**Crystals of space group R-3m that contain arsenic compared by density of states near the Fermi level, density and volume per atom**

I ran PBE calculations in the unnamed plane-wave code for 12 crystals of space group R-3m that contain arsenic, and the table collects the resulting density of states near the Fermi level, density and volume per atom.

```
crystal   DOS within 0.2 eV of the Fermi level (states/eV per atom)  density (g/cm³)  volume per atom (Å³)
Hg2AsBr                                                        0.36              8.7                26.643
Pd3Pb2As                                                       0.35             11.2                19.943
MgTl2As2                                                       0.34              7.0                27.818
Al2AsP                                                         0.33              3.8                17.436
SrCu4As2                                                       0.22              6.7                17.279
LaY4As5                                                        0.12              5.6                25.664
MgIn2As2                                                       0.11              5.2                25.758
CaAg4As2                                                       0.11              7.3                20.273
GdYAs2                                                         0.10              6.5                25.137
AgAsSe2                                                        0.10              6.5                21.818
MgGa2As2                                                       0.09              4.7                21.988
MgAl2As2                                                       0.05              3.5                21.916
```

Crystals with a higher density mostly turn out to have a higher density of states near the Fermi level as well. GdYAs2 and Al2AsP break the pattern. With 6.5 g/cm³, GdYAs2 has the higher density (against 3.8 g/cm³ for Al2AsP), while its density of states near the Fermi level of 0.10 states/eV per atom is lower than the 0.33 states/eV per atom of Al2AsP. The highest density of states near the Fermi level in the table belongs to Hg2AsBr, at 0.36 states/eV per atom, and the lowest to MgAl2As2, at 0.05 states/eV per atom.